Listed below are 10 crystals that contain nitrogen with their minimum direct gap and effective electron mass. The values were calculated in VASP 6.6.1 at the r2SCAN+D4 level. Before these calculations, all structures had been relaxed with PBEsol. No calculation was needed for the mean atomic mass, which followed from the formula.

\begin{tabular}{lrrrr}
\hline
crystal & structure & mean atomic mass (u) & minimum direct gap (eV) & electron mass (mₑ) \\
\hline
GaAlN2 & R3m & 31.2 & 3.186 & 0.24 \\
AlBN2 & R3m & 16.5 & 4.529 & 0.42 \\
Al5GaN6 & P3m1 & 24.1 & 4.021 & 0.31 \\
AlGa2N3 & Imm2 & 34.7 & 2.955 & 0.23 \\
AlB4N5 & R3m & 14.0 & 4.480 & 0.50 \\
AlB2N3 & Imm2 & 15.1 & 3.844 & 0.40 \\
KLaBrN & R3m & 68.0 & 2.842 & 0.47 \\
InAlN2 & R3m & 42.5 & 1.266 & 0.16 \\
AlGa2BN4 & P-42m & 29.2 & 3.372 & 0.29 \\
AlIn2N3 & Imm2 & 49.8 & 0.960 & 0.13 \\
\hline
\end{tabular}

The calculated effective electron mass was largest for AlB4N5 (0.50 mₑ) and smallest for AlIn2N3 (0.13 mₑ). Crystals with a larger minimum direct gap mostly had a larger effective electron mass as well. Al5GaN6 and KLaBrN went against this. With a minimum direct gap of 4.021 eV, Al5GaN6 exceeded KLaBrN, at 2.842 eV, yet the effective electron mass of Al5GaN6 was 0.31 mₑ and thus smaller than the 0.47 mₑ of KLaBrN. Of the crystals in the table, 4 contain boron. Their effective electron mass averaged 0.40 mₑ, whereas the others averaged 0.26 mₑ.